Calculated minimum optical phonon frequency and density of crystals of space group C2

We calculated the minimum optical phonon frequency and density of 8 crystals of space group C2. The method was SevenNet-0, and the program was SevenNet 0.13.0. Note one point about the mean atomic mass. It is taken from the formula, not calculated.

\begin{tabular}{lrrr}
\hline
crystal & mean atomic mass (u) & min. optical phonon at Γ (cm⁻¹) & density (g/cm³) \\
\hline
Mg10GeBi & 43.7 & 40.35 & 3.2 \\
ScAlSi2O7 & 21.8 & 125.14 & 3.4 \\
MgZnFe2F10 & 28.0 & 15.26 & 3.6 \\
MgZnCo2F10 & 28.4 & 12.76 & 3.7 \\
Si3GeC2 & 30.2 & 108.56 & 3.8 \\
Li2Ga2TeSe3 & 64.7 & 51.15 & 4.2 \\
Al8NiCu3 & 38.8 & 40.65 & 4.4 \\
KLiTa2O6 & 50.4 & 51.78 & 5.9 \\
\hline
\end{tabular}

Knowing the minimum optical phonon frequency of a crystal here does not tell us much about its density. The minimum optical phonon frequency is almost equal for Mg10GeBi (40.35 cm⁻¹) and Al8NiCu3 (40.65 cm⁻¹). The density is not: 3.2 g/cm³ for Mg10GeBi, 4.4 g/cm³ for Al8NiCu3.